# Crystals that contain oxygen: minimum direct gaps

Take 12 crystals that contain oxygen. Their minimum direct gaps were worked out with PBE+U in VASP 6.6.1, and that is what the table shows. The starting point is a set of structures relaxed with PBEsol, a different method from the one behind these results. The mean atomic mass is just the formula worked out, not something the calculations produce.

| crystal | structure | mean atomic mass (u) | minimum direct gap (eV) |
|---|---|---|---|
| ScIn3O6 | R3 | 48.54 | 2.4 |
| KYSn2O6 | I-42m | 46.14 | 1.8 |
| TiSiSn2O8 | P3m1 | 36.78 | 3.1 |
| W2MoO9 | Cmmm | 50.64 | 1.2 |
| Li2TaNbO6 | R-3 | 38.37 | 2.9 |
| Sr2ZrTiO6 | P4/mcc | 41.03 | 3.0 |
| Ba3Ti2SnO9 | Cmmm | 51.36 | 2.9 |
| Na8Ti3SnO12 | C2 | 26.59 | 3.3 |
| HfSn3O8 | Cm | 55.22 | 2.1 |
| Sn3PbO8 | Cmmm | 57.61 | 0.2 |
| YIn3O6 | R3 | 52.94 | 2.2 |
| ZrTi3O8 | Cmmm | 30.23 | 2.5 |

Looking across the table, a higher mean atomic mass tends to come with a smaller minimum direct gap. The tendency does not hold for every pair. Sr2ZrTiO6 has the higher mean atomic mass (41.03 u against 30.23 u for ZrTi3O8), yet its minimum direct gap of 3.0 eV is larger than that of ZrTi3O8, at 2.5 eV.

These calculations don't tell us whether all of these crystals can actually be made, and some of them exist only on paper.